The following values of the density of states near the Fermi level, maximum zone-centre phonon frequency without LO shift, mean nearest-neighbour distance and minimum optical phonon frequency refer to 9 crystals of three elements and were obtained from PBEsol calculations performed with VASP 6.6.1.

| crystal | DOS within 0.2 eV of the Fermi level (states/eV per atom) | max. phonon at Γ, no LO shift (cm⁻¹) | mean nearest-neighbour distance (Å) | min. optical phonon at Γ (cm⁻¹) |
|---|---|---|---|---|
| Al4SbP3 (R3m) | 0.0 | 436.30 | 2.3979 | 51.77 |
| Hf2TiC3 (Immm) | 0.1 | 683.76 | 2.2348 | 161.34 |
| Hf3P2S3 (P-62m) | 0.2 | 405.53 | 2.5372 | 39.93 |
| CuWO3 (cubic perovskite) | 0.2 | 675.51 | 2.0913 | −78.40 |
| AlNi3C (Pm-3m) | 0.4 | 671.45 | 2.0193 | 110.94 |
| WMoN2 (P-3m1) | 0.4 | 631.90 | 2.1664 | 141.16 |
| Fe2ReSi (Heusler) | 0.8 | 302.27 | 2.4736 | 178.45 |
| TaNbIr2 (P4/mmm) | 0.8 | 225.53 | 2.7809 | 91.71 |
| HfCoAs (half-Heusler) | 1.1 | 251.46 | 2.5323 | −68.51 |

In general, a larger mean nearest-neighbour distance goes together with a lower maximum zone-centre phonon frequency without LO shift in this set, although the relation is not strict. One departure from this pattern concerns Hf2TiC3 and AlNi3C. The mean nearest-neighbour distance of Hf2TiC3 is larger (2.2348 Å against 2.0193 Å), while its maximum zone-centre phonon frequency without LO shift is higher (683.76 cm⁻¹ against 671.45 cm⁻¹). The largest mean nearest-neighbour distance in the table belongs to TaNbIr2 (2.7809 Å), the smallest to AlNi3C (2.0193 Å). Where a phonon frequency in the table is negative, it should be read as imaginary. An imaginary frequency means that the structure, as given, is not stable.